This table lists the Debye temperature, mean nearest-neighbour distance and Poisson's ratio of 17 crystals of space group Pmn2_1. All values were calculated with PET-OMAD-S in UPET.

```
crystal        elastic Debye temperature (K)  mean nearest-neighbour distance (Å)  Poisson's ratio
FeSeS                                  562.6                               2.2408             0.19
BaSrCa2Sn2                             204.9                               3.2941             0.24
AlGa2SbAs2                             303.4                               2.4835             0.25
Ge7Sn                                  286.4                               2.4809             0.26
LuHO2                                  409.2                               1.4464             0.26
GaAlN2                                 708.1                               1.9095             0.26
Ge7C                                   343.4                               2.2310             0.27
Hf2TiNbN4                              545.7                               2.1723             0.27
Ta2Nb2TeC2S                            448.9                               2.3635             0.27
VWC                                    505.7                               2.0347             0.28
GeSn2C                                 299.6                               2.3034             0.29
LaLu2ScS6                              256.4                               2.6127             0.32
ZnHgSe2                                191.0                               2.4878             0.34
TiWO5                                  426.6                               1.8098             0.35
ZnCu2PbS4                              249.0                               2.3125             0.35
Mg2ZnCdHg2Te6                          153.7                               2.7451             0.35
Cd2SeS                                 191.3                               2.5491             0.37
```

In most cases a larger mean nearest-neighbour distance goes with a lower Debye temperature. Compare FeSeS with LuHO2. The mean nearest-neighbour distance is 2.2408 Å for FeSeS and 1.4464 Å for LuHO2. By the tendency, you would expect the opposite of what we find: the Debye temperature of FeSeS is higher, 562.6 K against 409.2 K. AlGa2SbAs2 and ZnCu2PbS4 are another exception. AlGa2SbAs2 has the larger mean nearest-neighbour distance (2.4835 Å against 2.3125 Å). Yet its Debye temperature is higher: 303.4 K against 249.0 K. BaSrCa2Sn2 has the largest mean nearest-neighbour distance in the table, at 3.2941 Å. LuHO2 has the smallest mean nearest-neighbour distance, at 1.4464 Å.